We calculated the elastic constant C13, volume per atom and elastic constant C12 of 11 crystals that contain zirconium. The method was EAM, and the runs were done in LAMMPS 22 Jul 2025.

```
crystal    structure  C13 (GPa)  volume per atom (Å³)  C12 (GPa)
ZrTiCu2       P4/mmm        105                 15.34        113
ZrTiCu2         P4mm        108                 15.34         45
ZrTaW2Mo4       R-3m        166                 16.64        173
Zr2FePd3        R-3m        152                 16.69        170
ZrTiTa12         R-3        124                 18.28        135
ZrAl3         I4/mmm         62                 18.48         77
Zr2Ti3          R-3m         60                 19.73         84
Zr2Ta3          R-3m        109                 19.82        125
Zr4CoAu         I422        101                 20.52        124
Zr2TiAl       P4/mmm         82                 20.68         58
Zr2Ta           P3m1         84                 21.17        105
```

In the table, ZrTaW2Mo4 has the highest elastic constant C13. That value is 166 GPa. At the other end sits Zr2Ti3, with 60 GPa. Put the elastic constant C13 next to the elastic constant C12. Where the elastic constant C13 is higher, the elastic constant C12 is mostly higher as well.

ZrTiCu2 (P4mm) and Zr2Ti3 break the pattern. The elastic constant C13 of ZrTiCu2 (P4mm) is higher: 108 GPa against 60 GPa. But its elastic constant C12 is lower: 45 GPa against 84 GPa. ZrTiCu2 (P4mm) and Zr2Ta3 almost match in elastic constant C13: 108 GPa against 109 GPa. In elastic constant C12 they differ clearly: 45 GPa against 125 GPa.